For 17 crystals of space group R3m, the table gives volume per atom and density. The values come from MACE-MPA-0 calculations run in MACE 0.3.16. The column of mean atomic mass is taken from the formulas alone.

| crystal | volume per atom (Å³) | mean atomic mass (u) | density (g/cm³) |
|---|---|---|---|
| AlHO2 | 8.03 | 15 | 3.102 |
| AlGa7Sb6N2 | 25.08 | 80 | 5.270 |
| Al3In2P5 | 22.93 | 47 | 3.371 |
| AlIn4Sb3P2 | 30.56 | 91 | 4.964 |
| SiPbC2 | 14.47 | 65 | 7.442 |
| Zn3Cd2O5 | 14.13 | 50 | 5.888 |
| SrZnTeSe | 27.94 | 90 | 5.343 |
| B2AsN | 10.01 | 28 | 4.584 |
| HfTi4CN4 | 10.15 | 44 | 7.165 |
| Ti3Co7Mo3 | 12.87 | 65 | 8.379 |
| HfSi3O8 | 20.02 | 33 | 2.701 |
| TiNbAl2Co8 | 12.32 | 56 | 7.482 |
| Zn5CdS6 | 21.14 | 53 | 4.135 |
| Zn3CdSe4 | 25.24 | 78 | 5.135 |
| CuBiSe2 | 27.52 | 108 | 6.495 |
| Zr2WSiO8 | 26.34 | 44 | 2.744 |
| GaAuTeS | 28.20 | 107 | 6.276 |

The largest volume per atom in the table belongs to AlIn4Sb3P2, at 30.56 Å³, and the smallest to AlHO2, at 8.03 Å³. Crystals with a higher mean atomic mass mostly have a larger volume per atom as well. The trend does not hold for SiPbC2 and Zr2WSiO8. Although the mean atomic mass of SiPbC2 is higher (65 u versus 44 u), its volume per atom is smaller (14.47 Å³ versus 26.34 Å³). The 3 crystals that contain titanium have a mean volume per atom of 11.78 Å³, the others one of 21.54 Å³.